## Crystals of space group P4/mmm that contain lead: volume per atom and density

For 17 crystals of space group P4/mmm that contain lead, the table gives the volume per atom and density as PET-MAD-S 1.6 calculations in UPET yield them. We derive the mean atomic mass from the formula rather than from the calculations.

| crystal | mean atomic mass (u) | volume per atom (Å³) | density (g/cm³) |
|---|---|---|---|
| K2SnPbI6 | 116.55 | 48.91 | 3.96 |
| CsPbI2Br | 134.76 | 47.83 | 4.68 |
| CsNaPb2Br6 | 104.97 | 41.21 | 4.23 |
| CaPbTe2 | 125.62 | 33.76 | 6.18 |
| Pb4Se3S | 137.22 | 28.86 | 7.89 |
| NaPb | 115.09 | 27.68 | 6.90 |
| AlPb | 117.09 | 24.29 | 8.01 |
| K2SnPbF6 | 51.81 | 21.03 | 4.09 |
| Li2InPb | 83.97 | 20.86 | 6.68 |
| TlPt5Pb | 198.14 | 18.53 | 17.76 |
| HfSnPb2O6 | 80.76 | 13.83 | 9.70 |
| ZrNbPb2O6 | 69.45 | 13.81 | 8.35 |
| HfNbPb2O6 | 78.18 | 13.69 | 9.48 |
| NbSnPb2O6 | 72.20 | 13.46 | 8.90 |
| CaTa3Pb2O9 | 76.09 | 13.15 | 9.61 |
| TiSnPb2O6 | 67.70 | 12.90 | 8.72 |
| SrTi2PbO6 | 48.65 | 12.03 | 6.72 |

A larger volume per atom usually goes with a lower density, although the trend is not strict. Compare TlPt5Pb with SrTi2PbO6: the volume per atom of TlPt5Pb, 18.53 Å³, exceeds that of SrTi2PbO6, 12.03 Å³, yet the density of TlPt5Pb, 17.76 g/cm³, is higher than the 6.72 g/cm³ of SrTi2PbO6. The mean atomic mass explains why TlPt5Pb is denser than SrTi2PbO6 although its atoms take up more room: 198.14 u for TlPt5Pb, against 48.65 u for SrTi2PbO6. The density ranges from 3.96 g/cm³ for K2SnPbI6 to 17.76 g/cm³ for TlPt5Pb.